**Table of elastic constant C11 and shear modulus for crystals of space group Fm-3m**

For each of 7 crystals of space group Fm-3m, the following table gives the elastic constant C11 and shear modulus as calculated with PBEsol in VASP.

| crystal | C11 (GPa) | shear modulus (GPa) |
|---|---|---|
| Ba2FeTeO6 | 216 | 74 |
| Rb2KAlF6 | 91 | 20 |
| ScBiH6 | 113 | 15 |
| Cs2InAgBr6 | 46 | 11 |
| Na3Bi | 24 | 10 |
| Cs2VPbI6 | 48 | 10 |
| Na3Au | 24 | 7 |

There is a general tendency for the shear modulus to be higher where the elastic constant C11 is higher. This does not hold for ScBiH6 compared with Rb2KAlF6. With a higher elastic constant C11, 113 GPa versus 91 GPa, ScBiH6 nonetheless has a lower shear modulus, 15 GPa versus 20 GPa. Among these crystals, Ba2FeTeO6 has the highest shear modulus, 74 GPa, and Na3Au the lowest shear modulus, 7 GPa.